Listed below are the calculated elastic constant C44, bulk modulus, maximum zone-centre phonon frequency without LO shift and mean nearest-neighbour distance of 7 crystals of four elements. The calculations were done with MACE-MPA-0 in MACE.

<table>
<tr><th>crystal</th><th>structure</th><th>C44 (GPa)</th><th>bulk modulus (GPa)</th><th>max. phonon at Γ, no LO shift (cm⁻¹)</th><th>mean nearest-neighbour distance (Å)</th></tr>
<tr><td>Al6CoNiRu</td><td>P3m1</td><td>35</td><td>109</td><td>295</td><td>2.45</td></tr>
<tr><td>CoNiPt2Si2</td><td>R3m</td><td>65</td><td>180</td><td>356</td><td>2.31</td></tr>
<tr><td>MgTi6AlC2</td><td>P4/mmm</td><td>74</td><td>132</td><td>547</td><td>2.26</td></tr>
<tr><td>MnMoCS</td><td>P-6m2</td><td>19</td><td>123</td><td>372</td><td>2.20</td></tr>
<tr><td>HfTi2N2O</td><td>I4mm</td><td>76</td><td>252</td><td>563</td><td>2.13</td></tr>
<tr><td>NaTi2BiO6</td><td>P4/mmm</td><td>78</td><td>171</td><td>775</td><td>2.10</td></tr>
<tr><td>Cr2AlWN4</td><td>P3m1</td><td>88</td><td>255</td><td>581</td><td>2.05</td></tr>
</table>

At the two ends of the range in elastic constant C44 are Cr2AlWN4, with 88 GPa, and MnMoCS, with 19 GPa. Looking down the table, one sees that the maximum zone-centre phonon frequency without LO shift mostly follows the elastic constant C44: crystals with a higher elastic constant C44 usually have a higher maximum zone-centre phonon frequency without LO shift. A comparison of Al6CoNiRu with MnMoCS runs against this tendency: Al6CoNiRu has a higher elastic constant C44 (35 GPa against 19 GPa), and yet its maximum zone-centre phonon frequency without LO shift, 295 cm⁻¹, is lower than the 372 cm⁻¹ of MnMoCS. For the 3 crystals that contain titanium, the mean elastic constant C44 comes to 76 GPa. The other crystals give a mean of 52 GPa.

These calculations say nothing about whether each crystal can be made. Some of them exist only on paper so far.